### Minimum direct gaps of crystals that contain strontium

Calculated values (TASK, VASP 6.6.1) of the minimum direct gaps for 9 crystals that contain strontium follow. Before these calculations, each structure was relaxed with PBEsol. The mean atomic mass column follows directly from each formula.

| crystal | structure | minimum direct gap (eV) | mean atomic mass (u) |
|---|---|---|---|
| SrHfO3 | R-3c | 5.67 | 63 |
| SrZrO3 | R3c | 5.12 | 45 |
| SrO | rock salt | 4.94 | 52 |
| SrSnO3 | R-3c | 3.50 | 51 |
| SrTiO3 | R3c | 2.99 | 37 |
| Sr3As2 | R-3c | 2.58 | 83 |
| Sr3As2 | Fdd2 | 2.49 | 83 |
| Sr3As2 | P-3m1 | 2.17 | 83 |
| Sr3As2 | Immm | 1.66 | 83 |

Minimum direct gap ranges from 1.66 eV for Sr3As2 (Immm) to 5.67 eV for SrHfO3. Crystals with a larger minimum direct gap mostly have a lower mean atomic mass. Compare SrHfO3 with SrTiO3: minimum direct gap 5.67 eV against 2.99 eV, mean atomic mass 63 u against 37 u. The minimum direct gap of SrHfO3 is larger, yet its mean atomic mass is higher. Mean minimum direct gap: 4.44 eV for the 5 crystals that contain oxygen, 2.23 eV for the rest.